### Computed mean nearest-neighbour distance and density of crystals of four elements

The table holds calculated mean nearest-neighbour distance and density. It covers 10 crystals of four elements. The method is PET-OMAD-S+D3(BJ), and the program is UPET 0.3.1. The mean atomic mass follows directly from the formula of each crystal.

```
crystal,mean nearest-neighbour distance (Å),mean atomic mass (u),density (g/cm³)
Y2Sc4AlN7 (I4mm),2.15,34,5.0
ZrTiPb2O6 (Amm2),2.01,65,8.2
YSc2InN4 (C2/m),2.25,44,6.1
Y2ScInN4 (I4/mmm),2.29,49,6.4
WMoTeS3 (P3m1),2.44,84,7.8
YScInN3 (P3m1),2.29,48,6.5
Li8SnPbO8 (Amm2),1.92,28,4.6
GaB4As2N3 (Cm),1.59,30,4.0
Sb2TeSeS (R3m),2.79,96,6.3
BaZr2PbO6 (Amm2),2.15,62,7.3
```

- Crystals with a higher density mostly have a higher mean atomic mass as well.
- BaZr2PbO6 and Sb2TeSeS run against this tendency. The density of BaZr2PbO6 is higher, at 7.3 g/cm³ against 6.3 g/cm³. Yet its mean atomic mass is lower, at 62 u against 96 u.
- Density equals mean atomic mass over volume per atom. The atoms of Sb2TeSeS are heavier than those of BaZr2PbO6. They also take up more room, at 25.403 Å³ against 14.258 Å³. The volume wins, so Sb2TeSeS is the less dense crystal.